# Worked example: bulk modulus, lattice parameter a and Young's modulus of crystals of space group P31m that contain nitrogen

Using PBE as implemented in the unnamed plane-wave code, the bulk modulus, lattice parameter a and Young's modulus were calculated for 11 crystals of space group P31m that contain nitrogen. The results are shown below.

```
crystal       bulk modulus (GPa)  a (Å)  Young's modulus (GPa)
B6P5N                     181.50  5.367                    398
Al5InN6                   179.96  5.542                    266
AlIn5N6                   132.33  6.062                    160
Ga6As3P2N                  75.21  6.670                    115
Ga6As3PN2                  81.28  6.477                    114
ScAl2In3N6                145.37  5.913                    168
GaIn2B3P3N3               133.86  5.752                    210
Zr3Hf2NbC3N3              239.18  5.538                    348
Zr3HfNb2C3N3              250.67  5.495                    371
MgZn2Si3N6                159.32  5.327                    226
Al5GaN6                   189.78  5.444                    292
```

The lattice parameter a ranges from 5.327 Å for MgZn2Si3N6 up to 6.670 Å for Ga6As3P2N. Here the Young's modulus and the lattice parameter a tend to move in opposite directions. Check Zr3Hf2NbC3N3 and MgZn2Si3N6 for yourself. Zr3Hf2NbC3N3 has the higher Young's modulus (348 GPa, against 226 GPa for MgZn2Si3N6), yet its lattice parameter a (5.538 Å) is larger than that of MgZn2Si3N6 (5.327 Å). Splitting the table helps: the 4 crystals that contain gallium average 6.086 Å in lattice parameter a, while the others average 5.606 Å.